# Table of effective hole mass, band gap and effective electron mass, crystals that contain hafnium

Listed: effective hole mass, band gap and effective electron mass of 7 crystals that contain hafnium. All values were calculated with LAK in VASP.

| crystal | hole mass (mₑ) | band gap (eV) | electron mass (mₑ) |
|---|---|---|---|
| Hf2TiSiO8 (I-4m2) | 4.645 | 4.18 | 1.80 |
| HfTiO4 (R-3m) | 0.663 | 2.05 | 1.25 |
| HfSiO4 (R-3m) | 0.980 | 2.34 | 0.89 |
| Hf3SiO8 (Immm) | 1.760 | 3.43 | 0.88 |
| ZrHfO4 (P2_1/c) | 1.982 | 4.24 | 0.86 |
| HfSiC2 (P3m1) | 1.036 | 1.44 | 0.69 |
| HfAlAu (half-Heusler) | 0.836 | 0.88 | 0.44 |

Crystals with a larger effective hole mass mostly have a larger band gap as well. An exception is Hf2TiSiO8: its effective hole mass is larger than that of ZrHfO4 (4.645 mₑ against 1.982 mₑ), yet its band gap is smaller (4.18 eV against 4.24 eV). Band gap: maximum for ZrHfO4 (4.24 eV), minimum for HfAlAu (0.88 eV).